**Calculated band gaps of crystals of two elements**

Using FLEUR, the band gaps of 11 crystals of two elements were calculated with PBEsol. The results are tabulated below. The geometries used here were obtained from an earlier relaxation with LDA. Unlike the other columns, the mean atomic mass follows from the formula alone.

```
crystal    structure  band gap (eV)  mean atomic mass (u)
ZnS         wurtzite           2.29                    49
AlAs        wurtzite           1.63                    51
CdS         wurtzite           1.15                    72
Na2Te       P6_3/mmc           1.11                    58
BAs      zinc blende           1.07                    43
InP      zinc blende           0.71                    73
La3Si2        P4/mbm           0.00                    95
Ta2N            R-3m           0.00                   125
SiSe2         rutile           0.00                    62
NiRu            C2/m           0.00                    80
HgS         wurtzite           0.00                   116
```

In general, the band gap is smaller where the mean atomic mass is higher. One exception is given by AlAs and BAs, with values of mean atomic mass of 51 u and 43 u and values of band gap of 1.63 eV and 1.07 eV. Here the crystal with the higher mean atomic mass, AlAs, has the larger band gap. The band gap decreases steadily down the group in the series ZnS 2.29 eV, CdS 1.15 eV, HgS 0.00 eV, in which only one element is varied.